**Calculated minimum direct gap and volume per atom for crystals that contain niobium**

We calculated the minimum direct gap and volume per atom of 7 crystals that contain niobium with PBE, using VASP 6.6.1. The results are shown in the table below.

```
crystal,structure,minimum direct gap (eV),volume per atom (Å³)
NbInPb2O6,P4/mmm,1.75,14.2
NbVO5,Cm,1.98,13.5
Nb2O5,Pmmn,2.94,14.3
Li2TaNbO6,Fm-3m,1.97,12.4
KNaNbVO6,Pmmm,0.58,11.9
CsNbF6,R-3,5.49,20.1
NbInO4,I-4m2,2.21,14.5
```

There is a tendency in the table: where the minimum direct gap is larger, the volume per atom is usually larger as well. It is a tendency, not a strict law, so some crystals may not follow it. NbVO5 does not follow this pattern. Its minimum direct gap of 1.98 eV is larger than the 1.75 eV of NbInPb2O6, yet its volume per atom, 13.5 Å³, is smaller than that of NbInPb2O6 (14.2 Å³).